# Table of crystals that contain selenium with volume per atom and band gap

The following table holds volume per atom and band gap of 15 crystals that contain selenium, as computed with LDA in VASP. With LDA, calculated band gaps usually fall below measured values.

| crystal | volume per atom (Å³) | band gap (eV) |
|---|---|---|
| ZrTiSe4 (I-4m2) | 22.76 | 0.00 |
| Sn4Se3S (P4/mmm) | 25.11 | 0.00 |
| AgSe (rock salt) | 19.17 | 0.00 |
| Zn4SeO7 (F-43m) | 12.04 | 0.00 |
| MoSe2 (R3m) | 19.46 | 0.72 |
| ZnSe (rock salt) | 17.84 | 0.00 |
| SrAu2Se4 (I4_1/a) | 24.38 | 0.33 |
| TeSe (C2) | 27.13 | 0.00 |
| Ca2TeSe (P4/mmm) | 27.39 | 1.37 |
| CsPt2Se3 (R-3m) | 26.96 | 0.92 |
| PbSe (rock salt) | 27.67 | 0.00 |
| PtSnSe4 (P2/m) | 21.75 | 0.00 |
| InAgSe2 (I4/mcm) | 21.61 | 0.00 |
| SiSe2 (CdI2 type) | 20.65 | 0.24 |
| WMoSe3S (P3m1) | 18.91 | 0.68 |

For the volume per atom, PbSe leads the table with 27.67 Å³, and Zn4SeO7 comes last with 12.04 Å³. In this table the band gap and the volume per atom show no clear relation.